The band gap and density of 12 crystals that contain magnesium were calculated with r2SCAN by means of VASP. The values are reported in the table below.

| crystal | band gap (eV) | density (g/cm³) |
|---|---|---|
| LaMgNi2S6 (Fm-3m) | 0.0 | 4.3 |
| MgZn7Se2S6 (P3m1) | 2.2 | 4.2 |
| Mg7SeS6 (Imm2) | 3.6 | 2.3 |
| MgZn2CdSi2O8 (C2) | 3.2 | 4.5 |
| MgCuPBr (P4/mmm) | 0.0 | 4.5 |
| Mg5ZnS6 (C2/m) | 2.4 | 3.0 |
| K2BaMgP2O8 (P-3m1) | 6.3 | 3.9 |
| Mg3PN (Pm-3m) | 2.2 | 2.7 |
| NaMgP (P4/nmm) | 2.3 | 2.0 |
| Mg4SiSnO8 (F-43m) | 4.0 | 4.3 |
| MgHf4ZnO10 (Amm2) | 5.0 | 7.6 |
| MgAu3 (Cu3Au type) | 0.0 | 14.7 |

The density and the band gap do not appear to be related in any clear way for the crystals listed here. A mean band gap of 4.6 eV is obtained for the 4 crystals that contain oxygen, as compared with 1.6 eV for the others.